**Change in volume per atom, density of states near the Fermi level and substitution energy of point defects in crystals that contain arsenic, calculated values**

For 9 point defects in crystals that contain arsenic, we calculated the change in volume per atom, density of states near the Fermi level and substitution energy with PBEsol, using VASP. The results are given below.

```
crystal     crystal structure                      defect  change in volume (%)  DOS within 0.4 eV of the Fermi level (states/eV per atom)  substitution energy (eV)
B6AsP2N3                   Cm  Ge-doped, cell of 24 atoms                   1.0                                                        0.0                      2.06
ZnSnAs2                   R3m   C-doped, cell of 28 atoms                  -4.1                                                        0.2                      2.73
CuAsS                    Pnma  Ge-doped, cell of 24 atoms                  -0.2                                                        0.2                     -0.25
Li2Ga2InAs               P3m1  Si-doped, cell of 36 atoms                  -0.4                                                        0.3                      0.40
Zn2Ni2SbAs               P4mm  Ga-doped, cell of 24 atoms                  -0.4                                                        0.4                     -0.33
BaCu2As2               I4/mmm  Ag-doped, cell of 25 atoms                   0.8                                                        0.4                      0.25
SrPdPtAs2                Cmme  Zn-doped, cell of 30 atoms                   0.1                                                        0.4                      0.69
CdSnAs2                  R-3m  Zn-doped, cell of 28 atoms                  -1.3                                                        0.5                      0.12
BaRh2As2               I4/mmm  Si-doped, cell of 25 atoms                  -0.2                                                        0.6                     -0.12
```

No systematic trend connects the change in volume per atom with the density of states near the Fermi level in the table.

Each defect is neutral, and its energy refers to exchange of atoms with the pure elements.